Computed bulk modulus and refractive index for a set of crystals of three elements

The following data cover 14 crystals of three elements. For each crystal they give the bulk modulus and refractive index, calculated with PBEsol in VASP.

<table>
<tr><th>crystal</th><th>structure</th><th>bulk modulus (GPa)</th><th>long-wavelength refractive index</th></tr>
<tr><td>SiGe5N8</td><td>I-4</td><td>204.7</td><td>2.352</td></tr>
<tr><td>MgZrN2</td><td>R-3m</td><td>188.5</td><td>2.970</td></tr>
<tr><td>YInO3</td><td>R32</td><td>156.6</td><td>2.117</td></tr>
<tr><td>HfPdGe</td><td>half-Heusler</td><td>151.1</td><td>4.304</td></tr>
<tr><td>AlBP2</td><td>R3m</td><td>108.0</td><td>3.160</td></tr>
<tr><td>Ti2N2O</td><td>Cmc2_1</td><td>102.2</td><td>2.455</td></tr>
<tr><td>SrCa3F8</td><td>Pm-3m</td><td>83.5</td><td>1.519</td></tr>
<tr><td>Al2AsP</td><td>P-4m2</td><td>79.4</td><td>2.985</td></tr>
<tr><td>BaSrF4</td><td>R-3m</td><td>67.6</td><td>1.535</td></tr>
<tr><td>Ba3PbSe4</td><td>Pm-3m</td><td>42.4</td><td>2.805</td></tr>
<tr><td>NaAgCl2</td><td>P4/mmm</td><td>40.7</td><td>2.000</td></tr>
<tr><td>KAg3Br4</td><td>Pm-3m</td><td>38.6</td><td>2.327</td></tr>
<tr><td>Ba4TeSe3</td><td>Pm-3m</td><td>37.5</td><td>2.391</td></tr>
<tr><td>GeSnS4</td><td>I-4</td><td>16.8</td><td>2.451</td></tr>
</table>

Knowing the refractive index of a crystal in this table says little about its bulk modulus. The refractive index is almost identical for MgZrN2 (2.970) and Al2AsP (2.985). The bulk modulus, by contrast, is 188.5 GPa for MgZrN2 and 79.4 GPa for Al2AsP. The mean refractive index is 3.036 over the 3 crystals that contain germanium. Over all other crystals it is 2.388.